Films with (11-20) faces that contain tellurium: band gap and maximum atomic spin moment

This entry collects the band gap and maximum atomic spin moment of 6 films with (11-20) faces that contain tellurium. All values come from HSE06 calculations run in VASP. All structures were first relaxed with PBEsol, and the properties were then calculated on those geometries.

```
crystal,crystal structure,film,band gap (eV),max. spin moment of an atom (μB)
MnCdTe2(11-20),P3m1,4.5 Å,2.544,4.50
MnTe(11-20),wurtzite,4.4 Å,2.472,4.55
MnHgTeSe(11-20),P3m1,8.8 Å,1.320,4.49
CrAgTe2(11-20),P-3m1,8.3 Å,0.000,3.64
Cr2SbTe(11-20),P-6m2,6.0 Å,0.000,3.89
CrTe(11-20),NiAs type,10.1 Å,0.000,3.92
```

A mean band gap of 0.000 eV is found for the 3 crystals that contain chromium, compared with 2.112 eV for all other entries. The band gap and the maximum atomic spin moment move largely in step, and a larger maximum atomic spin moment is found mostly among the crystals whose band gap is larger. Among the crystals that break the pattern are MnCdTe2(11-20) and MnTe(11-20), where a larger band gap for MnCdTe2(11-20) (2.544 eV against 2.472 eV) goes with a smaller maximum atomic spin moment (4.50 μB against 4.55 μB).